Maximum gap near the Fermi level and maximum atomic spin moment of point defects in crystals that contain gallium

The entries in the table are the maximum gap near the Fermi level and maximum atomic spin moment of 9 point defects in crystals that contain gallium, computed with r2SCAN in GPAW 26.7.0. The geometries entering these calculations come from an earlier relaxation with PBEsol.

```
crystal    crystal structure                                                      defect  max. gap near the Fermi level (eV)  max. spin moment of an atom (μB)
GaAlP2                   R3m  Ga-on-P antisite (next to 3 Al and 1 Ga), cell of 28 atoms                                 0.8                               0.3
GaInN2                 P-4m2                                In vacancy, cell of 31 atoms                                 0.2                               0.3
AlGaIn2O6              P-6m2                                                      25% Mg                                 2.1                               0.2
GaAlN2                  P3m1                           Al interstitial, cell of 37 atoms                                 1.5                               0.2
Ga4SeS3                   Pm                           Ga interstitial, cell of 33 atoms                                 0.6                               0.2
GaAl3N4                P-43m                                 N vacancy, cell of 31 atoms                                 2.6                               0.2
GaSe                       –                           Pb-doped, sheet, cell of 36 atoms                                 1.2                               0.1
GaTe                       –                  Ga-on-Te antisite, sheet, cell of 36 atoms                                 1.0                               0.1
Ga3AsP2                I-4m2                                 P vacancy, cell of 29 atoms                                 0.6                               0.1
```

For these crystals, the maximum gap near the Fermi level and the maximum atomic spin moment appear to be unrelated.